We calculated Young's modulus, transverse speed of sound and volume per atom for 12 crystals that contain magnesium with MACE-MPA-0, running MACE. The values follow.

| crystal | structure | Young's modulus (GPa) | transverse speed of sound (km/s) | volume per atom (Å³) |
|---|---|---|---|---|
| Mg4SiSnO8 | C2/m | 188.68 | 4.286 | 11.0 |
| MgAs2O6 | P-42_1m | 205.47 | 4.109 | 10.3 |
| MgZn2CdSi2O8 | C2/m | 171.74 | 3.575 | 10.6 |
| Mg3Hf4SnO12 | Im-3 | 242.70 | 3.545 | 12.1 |
| Mg3ZnSe4 | C2/m | 95.26 | 2.875 | 20.5 |
| Mg3Cu5O8 | Pm | 64.79 | 2.252 | 11.9 |
| MgZn2Cd3O6 | P31m | 76.18 | 2.226 | 14.6 |
| Mg2Cd2SeS3 | P3m1 | 42.92 | 2.094 | 25.8 |
| MgAg | CsCl type | 61.82 | 1.986 | 18.5 |
| Mg2InCuSe4 | P1 | 42.62 | 1.925 | 26.2 |
| Li4MgRh2Pb | R3m | 54.23 | 1.840 | 16.1 |
| MgHg4S5 | I-4m2 | 42.41 | 1.585 | 26.3 |

Broadly, volume per atom falls as transverse speed of sound rises. An exception is Mg2Cd2SeS3. Its transverse speed of sound, 2.094 km/s, is higher than that of Li4MgRh2Pb, 1.840 km/s, but its volume per atom, 25.8 Å³, is larger than the 16.1 Å³ of Li4MgRh2Pb. At the ends of the volume per atom range stand MgAs2O6, with 10.3 Å³, and MgHg4S5, with 26.3 Å³. For the 6 crystals that contain oxygen, the volume per atom averages 11.8 Å³. The remaining crystals average 22.2 Å³.